Band gaps for a set of crystals that contain oxygen

For this exercise I calculated the band gaps of 7 crystals that contain oxygen with LDA+U, running GPAW, and collected the results in the table below. I took crystal structures that had already been relaxed with PBEsol. The mean atomic mass in the table is not a result of the calculations. It follows from the formula alone.

| crystal | structure | band gap (eV) | mean atomic mass (u) |
|---|---|---|---|
| FeCuO2 | C2/m | 1.02 | 37.85 |
| SnSiO3 | R3m | 1.06 | 38.96 |
| AlInCu2O4 | P2/m | 1.36 | 41.61 |
| ZrCu2WO6 | R-3 | 0.96 | 49.81 |
| In2CuSnO6 | P-6m2 | 0.00 | 50.79 |
| VPbO3 | cubic perovskite | 0.00 | 61.23 |
| La2NiBiO6 | P4/mmm | 0.00 | 64.15 |

The mean atomic mass of ZrCu2WO6 (49.81 u) is close to that of In2CuSnO6 (50.79 u). Their band gaps, 0.96 eV and 0.00 eV, differ clearly. Crystals with a higher mean atomic mass mostly have a smaller band gap. Among the exceptions I count AlInCu2O4 and FeCuO2. Here the crystal with the higher mean atomic mass, AlInCu2O4 (41.61 u against 37.85 u), has the larger band gap (1.36 eV against 1.02 eV). These results do not show that every crystal here can be made, and a few exist only on paper.